# Crystals of space group Cmm2 that contain nitrogen: calculated lattice parameter b and lattice parameter a

For 8 crystals of space group Cmm2 that contain nitrogen, the lattice parameter b and lattice parameter a were calculated in UPET 0.3.1 at the PET-MAD-S 1.6+D3(BJ) level and are listed below.

\begin{tabular}{lrr}
\hline
crystal & b (Å) & a (Å) \\
\hline
AlB7N8 & 13.3597 & 5.1715 \\
InB7N8 & 12.8479 & 5.3033 \\
Sc5Al3N8 & 8.7102 & 6.0773 \\
Y3Al5N8 & 9.0034 & 6.1188 \\
Sc5Al2InN8 & 8.8804 & 6.1882 \\
Sc5In3N8 & 9.0870 & 6.4160 \\
Y3Sc5N8 & 9.2878 & 6.5311 \\
Y3In5N8 & 9.5538 & 6.6765 \\
\hline
\end{tabular}

Of all entries, Y3In5N8 has the largest lattice parameter a at 6.6765 Å, while AlB7N8 has the smallest at 5.1715 Å. Across these crystals, lattice parameter b shows no clear dependence on lattice parameter a. Splitting the table, the 3 crystals that contain yttrium average 6.4421 Å in lattice parameter a, while the remaining ones average 5.8313 Å.